Calculated change in volume per atom, maximum gap near the Fermi level and substitution energy of germanium-doped crystals that contain nitrogen

Listed below are the change in volume per atom, maximum gap near the Fermi level and substitution energy of 13 germanium-doped crystals that contain nitrogen, as obtained from calculations at the PBEsol level with VASP.

\begin{tabular}{lrrrrr}
\hline
crystal & crystal structure & defect & change in volume (\%) & max. gap near the Fermi level (eV) & substitution energy (eV) \\
\hline
Ga2InN3 & P3m1 & Ge-doped, cell of 24 atoms & -2.10 & 0.80 & -0.3 \\
Sc3InN4 & R-3m & Ge-doped, cell of 32 atoms & -1.97 & 0.39 & 0.5 \\
YSc2InN4 & Pmmm & Ge-doped, cell of 32 atoms & -1.96 & 0.64 & 0.6 \\
ScAl2InN4 & R3m & Ge-doped, cell of 32 atoms & -1.41 & 0.76 & 0.7 \\
AlGa3In2N6 & Cm & Ge-doped, cell of 36 atoms & -1.06 & 1.15 & 0.3 \\
Sc4GaN5 & R-3m & Ge-doped, cell of 40 atoms & -0.39 & 0.20 & 0.6 \\
Al4GaN5 & R3m & Ge-doped, cell of 40 atoms & -0.06 & 3.14 & 2.2 \\
Al2InN3 & P3m1 & Ge-doped, cell of 36 atoms & 0.23 & 0.48 & 2.9 \\
Al2GaInN4 & Pm & Ge-doped, cell of 32 atoms & 0.73 & 1.50 & 1.7 \\
Hf3Si3N8 & C2 & Ge-doped, cell of 28 atoms & 1.26 & 1.74 & 1.7 \\
AlBN2 & P3m1 & Ge-doped, −1\% biaxial strain in the (0001) plane, cell of 36 atoms & 1.31 & 2.49 & 3.3 \\
SiN2 & Pa-3 & Ge-doped, cell of 24 atoms & 2.00 & 4.20 & 2.6 \\
Hf3N4 & I-43d & Ge-doped, cell of 28 atoms & 4.69 & 0.28 & 7.1 \\
\hline
\end{tabular}

Ge-doped Hf3N4 shows the largest change in volume per atom in the set, 4.69 %, while the smallest change in volume per atom, −2.10 %, is found for Ge-doped Ga2InN3. On the whole, a larger change in volume per atom is accompanied by a higher substitution energy. Ge-doped AlGa3In2N6 and Ge-doped YSc2InN4 go against this tendency. Ge-doped AlGa3In2N6 has the larger change in volume per atom of the two (−1.06 % against −1.96 %). Yet its substitution energy is lower: 0.3 eV against 0.6 eV. The mean change in volume per atom is −1.08 % for the 7 entries that contain indium and 1.47 % for all other entries. All defects are taken as neutral. Their energies are given for atoms exchanged with the pure elements.